Arsenic-doped crystals: maximum gap near the Fermi level and substitution energy

The maximum gap near the Fermi level and substitution energy of 15 arsenic-doped crystals were calculated with PBEsol in Quantum ESPRESSO, and the results are collected in the following table.

| crystal | crystal structure | defect | max. gap near the Fermi level (eV) | substitution energy (eV) |
|---|---|---|---|---|
| AlGa3P4 | P-4m2 | As-doped, cell of 32 atoms | 1.4 | 0.2 |
| Si3Ge2 | C2/m | As-doped, cell of 30 atoms | 0.3 | 0.5 |
| BeSiN2 | Pna2_1 | As-doped, cell of 64 atoms | 3.6 | 6.5 |
| NaPt2Se3 | P6_3mc | As-doped, cell of 24 atoms | 0.3 | 1.0 |
| Mg6ZnCdO8 | P4/mmm | As-doped, cell of 32 atoms | 0.9 | 7.8 |
| CaPbS2 | R-3m | As-doped, cell of 28 atoms | 1.5 | 2.5 |
| ZnCd6Se3S4 | R3m | As-doped, cell of 42 atoms | 0.4 | 2.3 |
| AlP | Imm2 | As-doped, −1% biaxial strain in the (110) plane, cell of 32 atoms | 1.2 | 0.4 |
| PtSnS | P2_13 | As-doped, cell of 24 atoms | 0.4 | 0.9 |
| Zn2BeHgTe4 | Pmm2 | As-doped, cell of 32 atoms | 0.9 | 0.8 |
| ZnCd5SeS5 | P2 | As-doped, cell of 24 atoms | 0.4 | 2.1 |
| SiGe3 | Cm | As-doped, cell of 36 atoms | 0.2 | 0.6 |
| ZnS | R3m | As-doped, −1% biaxial strain in the (111) plane, cell of 32 atoms | 1.8 | 2.7 |
| KTaO3 | cubic perovskite | As-doped, cell of 40 atoms | 0.5 | 8.7 |
| GaP | zinc blende | As-doped, cell of 32 atoms | 1.4 | 0.2 |

No clear relation between substitution energy and maximum gap near the Fermi level is apparent in this table. The 3 crystals that contain phosphorus have a mean substitution energy of 0.3 eV, compared with 3.0 eV for the others.

All defects considered are neutral. Their energies are given for exchange of atoms with the pure elements.